## Crystals of space group R3: effective hole mass and minimum direct gap

We calculated effective hole mass and minimum direct gap for 13 crystals of space group R3 with PBEsol, running ABINIT. The values follow.

<table>
<tr><th>crystal</th><th>hole mass (mₑ)</th><th>minimum direct gap (eV)</th></tr>
<tr><td>ZnCdSn2O6</td><td>2.570</td><td>1.295</td></tr>
<tr><td>Sc2AlGaS6</td><td>0.403</td><td>1.834</td></tr>
<tr><td>ZnPbBi2O6</td><td>2.650</td><td>1.911</td></tr>
<tr><td>Li2SnTeO6</td><td>2.360</td><td>1.968</td></tr>
<tr><td>GaIn2BiO6</td><td>1.948</td><td>2.386</td></tr>
<tr><td>LiSn2BiO6</td><td>1.732</td><td>2.731</td></tr>
<tr><td>SiGeSn2O6</td><td>0.492</td><td>3.020</td></tr>
<tr><td>ZnSiBi2O6</td><td>1.323</td><td>3.044</td></tr>
<tr><td>HfZn2GeO6</td><td>3.599</td><td>3.087</td></tr>
<tr><td>ZnSnBi2O6</td><td>2.101</td><td>3.225</td></tr>
<tr><td>AlGaO3</td><td>1.721</td><td>4.009</td></tr>
<tr><td>Li7TaO6</td><td>1.132</td><td>4.670</td></tr>
<tr><td>LuAl3O6</td><td>2.420</td><td>5.152</td></tr>
</table>

The table shows no clear tendency connecting minimum direct gap with effective hole mass. The effective hole mass is largest for HfZn2GeO6 and smallest for Sc2AlGaS6. The effective hole mass averages 2.449 mₑ among the 5 crystals that contain zinc and 1.526 mₑ among the rest. The minimum direct gap hardly separates ZnSiBi2O6 (3.044 eV) from HfZn2GeO6 (3.087 eV). Their effective hole masses, 1.323 mₑ and 3.599 mₑ, are clearly apart.